## Crystals of space group R-3m: volume per atom and density

The table lists the volume per atom and density of 7 crystals of space group R-3m, calculated with PET-MAD-S 1.6 in UPET. The mean atomic mass is not a result of the calculations. It follows from the chemical formula.

```json
[
  {"crystal": "Sc2GeTe4", "volume per atom (Å³)": 32.508, "density (g/cm³)": 4.9, "mean atomic mass (u)": 96.1},
  {"crystal": "CaZrN2", "volume per atom (Å³)": 13.242, "density (g/cm³)": 5.0, "mean atomic mass (u)": 39.8},
  {"crystal": "Zn2Al3InO8", "volume per atom (Å³)": 10.213, "density (g/cm³)": 5.3, "mean atomic mass (u)": 32.5},
  {"crystal": "BaPbF6", "volume per atom (Å³)": 15.943, "density (g/cm³)": 6.0, "mean atomic mass (u)": 57.3},
  {"crystal": "Pb2NCl", "volume per atom (Å³)": 22.877, "density (g/cm³)": 8.4, "mean atomic mass (u)": 116.0},
  {"crystal": "TaNb6N7", "volume per atom (Å³)": 10.827, "density (g/cm³)": 9.2, "mean atomic mass (u)": 59.7},
  {"crystal": "ZrTaC2", "volume per atom (Å³)": 12.049, "density (g/cm³)": 10.2, "mean atomic mass (u)": 74.0}
]
```

In general, the mean atomic mass is higher where the volume per atom is larger. CaZrN2 and TaNb6N7 are one exception. CaZrN2 has the larger volume per atom of the two, 13.242 Å³ compared with 10.827 Å³, while its mean atomic mass, 39.8 u, is lower than that of TaNb6N7, 59.7 u. Of the crystals listed, Sc2GeTe4 has the largest volume per atom (32.508 Å³) and Zn2Al3InO8 the smallest (10.213 Å³).